Calculated formation energy, density and maximum zone-centre phonon frequency without LO shift of crystals of space group I4/mmm

The table lists the formation energy, density and maximum zone-centre phonon frequency without LO shift of 10 crystals of space group I4/mmm. The values were calculated with PBE in Quantum ESPRESSO 7.5.

| crystal | formation energy (eV/atom) | density (g/cm³) | max. phonon at Γ, no LO shift (cm⁻¹) |
|---|---|---|---|
| TaSi2 | -0.402 | 8.9 | 338.52 |
| SrC2 | -0.058 | 3.2 | 1871.57 |
| Co2Ir | 0.074 | 14.0 | 268.50 |
| K5Ca2Bi3 | -0.544 | 3.6 | 161.23 |
| YSc2N3 | -1.796 | 4.8 | 577.20 |
| Ba2HfO4 | -3.125 | 7.3 | 522.58 |
| Hf2Pd | -0.518 | 13.1 | 168.13 |
| Hf2Au | -0.451 | 14.9 | 161.62 |
| Ba2PbO4 | -1.975 | 7.1 | 513.09 |
| MoSi2 | -0.494 | 6.2 | 425.30 |

The density does not follow the formation energy in any clear way here.